# Table of effective electron mass, minimum direct gap and volume per atom for crystals of space group I-4

This table holds calculated values for 8 crystals of space group I-4. It gives their effective electron mass, minimum direct gap and volume per atom. LDA in GPAW was used.

| crystal | electron mass (mₑ) | minimum direct gap (eV) | volume per atom (Å³) |
|---|---|---|---|
| SiGeSn2O8 | 0.230 | 2.0 | 9.8 |
| YInAg2S4 | 0.263 | 1.3 | 23.8 |
| ZnGa2S4 | 0.211 | 2.3 | 19.8 |
| GaPO4 | 0.553 | 4.9 | 14.4 |
| ZnGa2Se4 | 0.123 | 1.4 | 22.7 |
| Ga2CdSe4 | 0.122 | 1.3 | 24.4 |
| ZnGa2Te4 | 0.331 | 1.1 | 28.4 |
| SnSiO4 | 0.559 | 3.7 | 17.1 |

The volume per atom ranges from 9.8 Å³ for SiGeSn2O8 to 28.4 Å³ for ZnGa2Te4. Crystals with a larger minimum direct gap mostly have a smaller volume per atom. The tendency does not hold for SnSiO4 and SiGeSn2O8. The minimum direct gap of SnSiO4 is larger (3.7 eV, against 2.0 eV for SiGeSn2O8). Its volume per atom is larger (17.1 Å³, against 9.8 Å³). Consider ZnGa2S4 19.8 Å³, ZnGa2Se4 22.7 Å³, ZnGa2Te4 28.4 Å³. One element goes down a group from each crystal to the next. The volume per atom rises every time. Mean volume per atom of the 3 crystals that contain oxygen: 13.8 Å³. Mean volume per atom of the others: 23.8 Å³.